This page collects the calculated formation energy, density and minimum direct gap of 14 crystals that contain lead, obtained with PBEsol in VASP.

| crystal | structure | formation energy (eV/atom) | density (g/cm³) | minimum direct gap (eV) |
|---|---|---|---|---|
| ScPb2SbO6 | Fm-3m | −1.9726 | 8.5 | 2.666 |
| CaPb2TeO6 | Fm-3m | −1.6401 | 8.0 | 2.526 |
| Cs2MgPbBr6 | P4/mmm | −1.5646 | 4.5 | 1.885 |
| Cs2SnPbIBr5 | Pmmm | −1.3305 | 4.5 | 0.645 |
| Pb5Br8Cl2 | P4/n | −1.0725 | 6.6 | 2.482 |
| ZrHfPb2Se6 | Cm | −0.7988 | 6.2 | 1.364 |
| Si5PbN8 | Pm | −0.7486 | 4.8 | 1.670 |
| MgPbSe2 | R3m | −0.7127 | 5.1 | 1.588 |
| Pb8Se5S3 | P2/m | −0.5379 | 8.1 | 0.148 |
| Pb5TeSe4 | R-3m | −0.5041 | 8.4 | 0.276 |
| Pb4TeSe2S | Cm | −0.4877 | 8.2 | 0.325 |
| Zn2Pb2Te2SeS | P3m1 | −0.3380 | 5.9 | 1.273 |
| Hg3PbTe2Se2 | Cm | −0.1532 | 7.7 | 0.375 |
| Ge3PbTe4 | Cm | −0.1405 | 6.9 | 0.619 |

Crystals that contain bromine (3 in the table) average 5.2 g/cm³ in density, the rest 7.1 g/cm³. The minimum direct gap says little about the density in this set of crystals.